For 7 point defects in crystals that contain magnesium, the table lists maximum atomic spin moment and maximum gap near the Fermi level. These are calculated values, obtained with DD-r2SCANH in VASP. The crystal structures themselves come from an earlier relaxation with r2SCAN.

| crystal | crystal structure | defect | max. spin moment of an atom (μB) | max. gap near the Fermi level (eV) |
|---|---|---|---|---|
| MgMoO4 | P2/c | In-doped, cell of 24 atoms | 0.8 | 2.585 |
| MgInAg2F7 | Imma | Cd-doped, cell of 44 atoms | 0.7 | 3.242 |
| MgSe | zinc blende | Ge-doped, cell of 54 atoms | 0.6 | 2.990 |
| Mg2SiO4 | P-3m1 | B-doped, cell of 42 atoms | 0.3 | 5.240 |
| Mg3WN4 | Pmn2_1 | V-doped, cell of 32 atoms | 0.3 | 3.383 |
| MgTiO3 | R3c | In-doped, cell of 40 atoms | 0.2 | 4.409 |
| MgGeP2 | I-42d | 10% Ag | 0.1 | 1.302 |

There is no obvious link between the maximum atomic spin moment and the maximum gap near the Fermi level here. The maximum gap near the Fermi level is largest for B-doped Mg2SiO4, at 5.240 eV, and smallest for MgGeP2 with 10% Ag, at 1.302 eV.